We used VASP with PBE to calculate the band gap and mean nearest-neighbour distance of 11 films with (010) faces that contain sulfur. The table shows what came out.

\begin{tabular}{lrrrr}
\hline
crystal & crystal structure & film & band gap (eV) & mean nearest-neighbour distance (Å) \\
\hline
Pb5Se4S(010) & Immm & 6.2 Å & 1.279 & 2.81 \\
Pb6SeS5(010) & C2/m & 12.8 Å & 1.149 & 2.79 \\
BiSI(010) & Pnma & 8.3 Å & 2.145 & 2.71 \\
BaSnS2(010) & P2\_1/c & 6.2 Å & 1.998 & 2.70 \\
MgMnS2(010) & Cm & 7.3 Å & 0.605 & 2.40 \\
Zn2SeS(010) & Pmc2\_1 & 13.7 Å & 1.658 & 2.38 \\
BeCd2Se2S(010) & Imm2 & 18.4 Å & 1.221 & 2.35 \\
ZrTiS4(010) & P2\_1/m & 5.6 Å & 0.579 & 2.35 \\
GaCuSeS(010) & Cc & 11.7 Å & 0.997 & 2.31 \\
Nb2CS(010) & Imm2 & 6.4 Å & 0.000 & 2.19 \\
Ta2S2O3(010) & – & 13 Å, S at the surface & 0.000 & 2.06 \\
\hline
\end{tabular}

When we compare the band gap with the mean nearest-neighbour distance, we see that a larger band gap usually comes with a larger mean nearest-neighbour distance. Zn2SeS(010) and Pb6SeS5(010) depart from this pattern. The band gap is larger for Zn2SeS(010) (1.658 eV) than for Pb6SeS5(010) (1.149 eV), yet the mean nearest-neighbour distance of Zn2SeS(010), at 2.38 Å, is smaller than the 2.79 Å found for Pb6SeS5(010). Pb5Se4S(010) comes out with the largest mean nearest-neighbour distance in the table, 2.81 Å, while Ta2S2O3(010) has the smallest, 2.06 Å.